## Maximum atomic spin moment and distance to the site's neighbours of point defects in crystals that contain gallium

This data set lists the maximum atomic spin moment and distance to the site's neighbours of 15 point defects in crystals that contain gallium, all calculated with PBE in the unnamed plane-wave code.

```
crystal     crystal structure                                                               defect  max. spin moment of an atom (μB)  mean distance to neighbours (Å)
GaBiO3                    R3c                                                              16.7% N                             0.404                             2.11
AlGaFeCo                 P4mm                                           Zn-doped, cell of 32 atoms                             1.021                             2.49
Mn2GaTlCo4               R-3m                                           Fe-doped, cell of 32 atoms                             2.832                             2.72
AlGaO3                    R-3                                                             12.5% Zn                             0.114                             2.07
Ga2TeS2                I4_1md                                                             12.5% As                             0.352                             2.46
GaAlN2                   P3m1                     12.5% Mn, +2% biaxial strain in the (0001) plane                             3.033                             2.00
GaCuTe2                 I-42d  Co-doped, +1.6% biaxial strain in the (001) plane, cell of 32 atoms                             1.652                             2.54
AlGa2B2N5                Imm2                                            C-doped, cell of 50 atoms                             0.266                             1.62
Sc3GaO6                   R-3                                           Pb-doped, cell of 40 atoms                             0.155                             2.32
GaN                  wurtzite                                           Er-doped, cell of 36 atoms                             2.896                             2.18
YGa2N3                   P3m1                                           Mn-doped, cell of 24 atoms                             3.007                             2.01
ScGaO3                     Cm                                           Cd-doped, cell of 30 atoms                             0.174                             2.33
Ga3InO6                    Cm                                            P-doped, cell of 30 atoms                             0.334                             2.32
Ga4FeAgSe8                 C2                                           Br-doped, cell of 28 atoms                             3.256                             2.75
Al3GaIn2N6               P3m1                                           Ge-doped, cell of 36 atoms                             0.202                             2.44
```

The distance to the site's neighbours does not follow the maximum atomic spin moment in any clear way here. Averaged over the 5 crystals that contain nitrogen, the distance to the site's neighbours is 2.05 Å. For the remaining crystals the mean is 2.41 Å. The largest distance to the site's neighbours in the table belongs to Br-doped Ga4FeAgSe8, at 2.75 Å. The smallest belongs to C-doped AlGa2B2N5, at 1.62 Å.